Calculated values, PBE in GPAW 26.7.0: Poisson's ratio, density, band gap and volume per atom for 8 crystals that contain chlorine, one row per crystal.

```
crystal	structure	Poisson's ratio	density (g/cm³)	band gap (eV)	volume per atom (Å³)
KCl	rock salt	0.26	1.932	5.10	32.04
CaCl2	fluorite	0.35	2.409	4.87	25.50
Na3BrCl2	P-6m2	0.33	2.463	3.90	24.70
PbCl2	fluorite	0.36	5.257	3.38	29.28
LiAgCl2	P4/mmm	0.37	3.770	1.33	20.45
AgCl	rock salt	0.42	5.406	0.90	22.01
CuCl	wurtzite	0.40	4.081	0.54	20.14
CuCl	zinc blende	0.40	4.083	0.51	20.13
```

I get the lowest Poisson's ratio for KCl (0.26) and the highest Poisson's ratio for AgCl (0.42). As a rough rule, a larger band gap comes with a lower Poisson's ratio in these crystals. AgCl and CuCl (zinc blende) do not fit the trend: band gap 0.90 eV against 0.51 eV, yet Poisson's ratio 0.42 against 0.40, so the Poisson's ratio of AgCl is higher.